# Computed density and bulk modulus for crystals of the Cu3Au type

For 20 crystals of the Cu3Au type, the density and bulk modulus were calculated with r2SCAN+rVV10 in VASP and are given below.

| crystal | density (g/cm³) | bulk modulus (GPa) |
|---|---|---|
| HfIr3 | 20.6 | 311 |
| NbIr3 | 18.7 | 346 |
| CdPt3 | 18.1 | 221 |
| InPt3 | 18.1 | 229 |
| ScPt3 | 16.7 | 227 |
| Ru3W | 14.4 | 342 |
| HfRh3 | 13.6 | 249 |
| HgPd3 | 13.5 | 167 |
| Ag3Hg | 12.1 | 103 |
| Ru3Mo | 11.9 | 327 |
| NbRu3 | 11.4 | 296 |
| Ni3Ge | 9.4 | 222 |
| GaNi3 | 9.3 | 206 |
| ZrCd3 | 8.5 | 91 |
| TiNi3 | 8.2 | 218 |
| Ni3Si | 8.2 | 242 |
| ZrIn3 | 8.2 | 85 |
| Al3Ir | 8.0 | 174 |
| ScIn3 | 7.2 | 67 |
| ScGa3 | 6.3 | 86 |

The density follows the bulk modulus in most cases: a higher bulk modulus, a higher density. Ni3Si has a higher bulk modulus than HgPd3, 242 GPa against 167 GPa, but a lower density, 8.2 g/cm³ against 13.5 g/cm³. This runs against the trend. Ru3Mo versus CdPt3 is a further counterexample: the bulk modulus is higher for Ru3Mo (327 GPa against 221 GPa), whereas the density is lower for Ru3Mo (11.9 g/cm³ against 18.1 g/cm³). Of all entries, the bulk modulus is highest for NbIr3, at 346 GPa, and lowest for ScIn3, at 67 GPa. Of the entries, 3 contain ruthenium. Their mean bulk modulus is 322 GPa, compared with 191 GPa for the remainder. The bulk modulus of CdPt3 (221 GPa) is close to that of Ni3Ge (222 GPa). Their densities, 18.1 g/cm³ and 9.4 g/cm³, are not.